## Minimum direct gaps of crystals that contain yttrium

Values of minimum direct gaps for 10 crystals that contain yttrium follow. They were calculated with PBE in GPAW 26.7.0. Mean atomic masses follow from the formulas, not from the calculations.

```
crystal            minimum direct gap (eV)  mean atomic mass (u)
Y2ZnSe4 (I-42m)                        1.7                 79.87
YTeF (P4/nmm)                          0.5                 78.50
Ba2YNbO6 (P4/mmm)                      0.2                 55.25
Y2GeS4 (I-4m2)                         1.4                 54.10
Y4AsClO4 (P2/m)                        1.2                 53.00
YNbO4 (P2/c)                           3.8                 40.97
YScNb2O8 (P1)                          3.0                 37.31
YScO3 (P2/m)                           4.0                 36.37
KYF4 (R-3m)                            7.2                 34.00
YScF6 (P-3m1)                          5.8                 30.98
```

Of all entries, KYF4 has the largest minimum direct gap and Ba2YNbO6 the smallest minimum direct gap, at 7.2 eV and 0.2 eV. A larger minimum direct gap tends to go with a lower mean atomic mass, with some exceptions. The trend does not hold for Y2ZnSe4 and Ba2YNbO6. Y2ZnSe4 has the larger minimum direct gap, 1.7 eV against 0.2 eV, but its mean atomic mass is higher, 79.87 u against 55.25 u. The mean minimum direct gap is 4.5 eV among the 3 crystals that contain fluorine and 2.2 eV among the others.

These calculations do not show whether all of these crystals can be made. Some exist only on paper.